The following table brings together 9 films with (001) faces that contain hydrogen, with ionisation energy and band gap for each, as calculated with PBE in the program VASP.

```
crystal	crystal structure	film	ionisation energy (eV)	band gap (eV)
RbBH4(001)	–	10 Å, H at the surface	6.541	5.596
Rb3B3H8F4(001)	–	10 Å, F at the surface	6.350	5.288
Na3HF2(001)	C2/m	12.7 Å	4.645	3.881
Li2HIO(001)	Pnma	13.2 Å	5.779	3.760
MgH2(001)	rutile	15.0 Å	5.439	3.386
Rb5H4Cl(001)	I4/mmm	12.4 Å	3.619	2.775
CaMgH4(001)	P2_1/m	12.0 Å	4.926	2.762
LiH(001)	rock salt	16.1 Å	4.098	2.373
Rb3B3H8Cl4(001)	–	10 Å, Cl at the surface	3.825	1.338
```

The highest ionisation energy in the table belongs to RbBH4(001), at 6.541 eV, while Rb5H4Cl(001) sits at the other end with 3.619 eV. In most cases, the crystals with the higher ionisation energy are also the ones with the larger band gap. Not every crystal follows suit. Although MgH2(001) exceeds Na3HF2(001) in ionisation energy, with 5.439 eV against 4.645 eV, its band gap of 3.386 eV is smaller than that of Na3HF2(001), which is 3.881 eV.